For 11 point defects in crystals that contain nickel we calculated the change in volume per atom, distance to the site's neighbours, density of states near the Fermi level and maximum atomic spin moment with PBEsol, using the unnamed plane-wave code. The results are collected in the table below.

```json
[
  {"crystal": "Ti4NiRu5", "crystal structure": "P4/mmm", "defect": "10% Fe", "change in volume (%)": -0.7, "mean distance to neighbours (Å)": 2.730, "DOS within 0.4 eV of the Fermi level (states/eV per atom)": 0.691, "max. spin moment of an atom (μB)": 2.4},
  {"crystal": "ZnFe2Ni3", "crystal structure": "P4/mmm", "defect": "16.7% Pt", "change in volume (%)": 4.7, "mean distance to neighbours (Å)": 2.638, "DOS within 0.4 eV of the Fermi level (states/eV per atom)": 0.712, "max. spin moment of an atom (μB)": 2.7},
  {"crystal": "NiCu3Pt", "crystal structure": "R3m", "defect": "8.33% Mn", "change in volume (%)": 0.8, "mean distance to neighbours (Å)": 2.604, "DOS within 0.4 eV of the Fermi level (states/eV per atom)": 0.798, "max. spin moment of an atom (μB)": 3.5},
  {"crystal": "FeNi", "crystal structure": "P4/mmm", "defect": "Co-doped, cell of 32 atoms", "change in volume (%)": -0.1, "mean distance to neighbours (Å)": 2.466, "DOS within 0.4 eV of the Fermi level (states/eV per atom)": 0.828, "max. spin moment of an atom (μB)": 2.6},
  {"crystal": "Al4Co3Ni2Ru3", "crystal structure": "P2/m", "defect": "16.7% Pd", "change in volume (%)": 1.7, "mean distance to neighbours (Å)": 2.521, "DOS within 0.4 eV of the Fermi level (states/eV per atom)": 0.968, "max. spin moment of an atom (μB)": 0.8},
  {"crystal": "Fe5Co2Ni3", "crystal structure": "P2/m", "defect": "20% Pt", "change in volume (%)": 5.3, "mean distance to neighbours (Å)": 2.550, "DOS within 0.4 eV of the Fermi level (states/eV per atom)": 0.986, "max. spin moment of an atom (μB)": 2.7},
  {"crystal": "Fe3Ni13", "crystal structure": "P-6m2", "defect": "Pd-doped, cell of 48 atoms", "change in volume (%)": 0.9, "mean distance to neighbours (Å)": 2.520, "DOS within 0.4 eV of the Fermi level (states/eV per atom)": 1.029, "max. spin moment of an atom (μB)": 2.8},
  {"crystal": "LaNi5", "crystal structure": "P6/mmm", "defect": "Mn-doped, cell of 36 atoms", "change in volume (%)": 0.5, "mean distance to neighbours (Å)": 2.434, "DOS within 0.4 eV of the Fermi level (states/eV per atom)": 1.062, "max. spin moment of an atom (μB)": 2.9},
  {"crystal": "InNi3", "crystal structure": "Cu3Au type", "defect": "Mn-doped, cell of 32 atoms", "change in volume (%)": -1.8, "mean distance to neighbours (Å)": 2.508, "DOS within 0.4 eV of the Fermi level (states/eV per atom)": 1.145, "max. spin moment of an atom (μB)": 2.8},
  {"crystal": "Ni4PdPt2", "crystal structure": "R3m", "defect": "6.25% Al", "change in volume (%)": 0.5, "mean distance to neighbours (Å)": 2.592, "DOS within 0.4 eV of the Fermi level (states/eV per atom)": 1.394, "max. spin moment of an atom (μB)": 0.8},
  {"crystal": "Ni", "crystal structure": "hcp", "defect": "2.78% Cu", "change in volume (%)": 0.3, "mean distance to neighbours (Å)": 2.463, "DOS within 0.4 eV of the Fermi level (states/eV per atom)": 1.609, "max. spin moment of an atom (μB)": 0.7}
]
```

A higher density of states near the Fermi level is, on the whole, accompanied by a smaller distance to the site's neighbours. Ni4PdPt2 with 6.25% Al and Co-doped FeNi depart from this pattern: with 1.394 states/eV per atom against 0.828 states/eV per atom, Ni4PdPt2 with 6.25% Al has the higher density of states near the Fermi level, yet its distance to the site's neighbours of 2.592 Å is larger than the 2.466 Å found for Co-doped FeNi. Ti4NiRu5 with 10% Fe shows the largest distance to the site's neighbours (2.730 Å) and Mn-doped LaNi5 the smallest (2.434 Å).